A table of density, effective electron mass and effective hole mass for crystals that contain gallium

We worked through 14 crystals that contain gallium in VASP 6.6.1, computing the density, effective electron mass and effective hole mass of each with PBEsol, and the results went into the table below.

| crystal | density (g/cm³) | electron mass (mₑ) | hole mass (mₑ) |
|---|---|---|---|
| LiLu4GaS8 (F-43m) | 5.557 | 0.274 | 0.5 |
| YSc2Ga4InN8 (I-4m2) | 5.333 | 0.232 | 1.5 |
| GaBN2 (R3m) | 5.264 | 0.432 | 0.6 |
| Sc3AlGa2N6 (C2/m) | 5.220 | 0.448 | 0.5 |
| Sc3Ga5N8 (I-4m2) | 4.966 | 0.256 | 1.5 |
| AlGa2SbAs2 (C2) | 4.920 | 0.040 | 0.1 |
| Al3Ga3As5N (P31m) | 4.668 | 0.114 | 0.2 |
| AlGa4As3P2 (Cm) | 4.544 | 0.077 | 0.2 |
| Al4GaSb5 (Cm) | 4.473 | 0.192 | 0.1 |
| AlGa2In3P6 (C2) | 4.253 | 0.107 | 0.2 |
| AlGa3S6 (R3) | 4.013 | 0.114 | 0.6 |
| Al5GaPN5 (Cm) | 3.548 | 0.359 | 0.7 |
| Y2AlGaP4 (Cm) | 3.288 | 0.177 | 1.2 |
| Al6GaP7 (R3m) | 2.605 | 0.329 | 0.3 |

Put side by side, effective electron mass and density showed no clear relation for these crystals. For density, the range ran from 2.605 g/cm³ for Al6GaP7 up to 5.557 g/cm³ for LiLu4GaS8.